**Results for crystals that contain lithium: longitudinal speed of sound and mean nearest-neighbour distance**

The longitudinal speed of sound and mean nearest-neighbour distance of 11 crystals that contain lithium were computed at the SevenNet-0 level with SevenNet. The table below collects the results.

| crystal | structure | longitudinal speed of sound (km/s) | mean nearest-neighbour distance (Å) |
|---|---|---|---|
| Li2SnTe3 | Cm | 2.449 | 2.6915 |
| LiMgBi | half-Heusler | 2.722 | 2.8617 |
| LiCuPt | Imma | 4.117 | 2.6118 |
| Li2Ga2SeS3 | C2 | 4.346 | 2.3579 |
| LiCl | zinc blende | 4.383 | 2.3935 |
| LiGa2Co | Heusler | 4.398 | 2.5480 |
| LiNbS2 | P-3m1 | 4.960 | 2.5072 |
| Ba2LiScO4 | P4/mmm | 5.100 | 2.1572 |
| Li4FeF7 | F-43m | 5.226 | 1.8764 |
| Li3AlGa2S6 | C2/m | 5.347 | 2.4871 |
| LiMn2InO4 | Pmm2 | 5.887 | 2.1899 |

As a tendency, the longitudinal speed of sound was lower for crystals with a larger mean nearest-neighbour distance. LiNbS2 and Li2Ga2SeS3 did not follow this tendency. LiNbS2 had the larger mean nearest-neighbour distance of the two (2.5072 Å against 2.3579 Å), but its longitudinal speed of sound of 4.960 km/s was higher than the 4.346 km/s of Li2Ga2SeS3.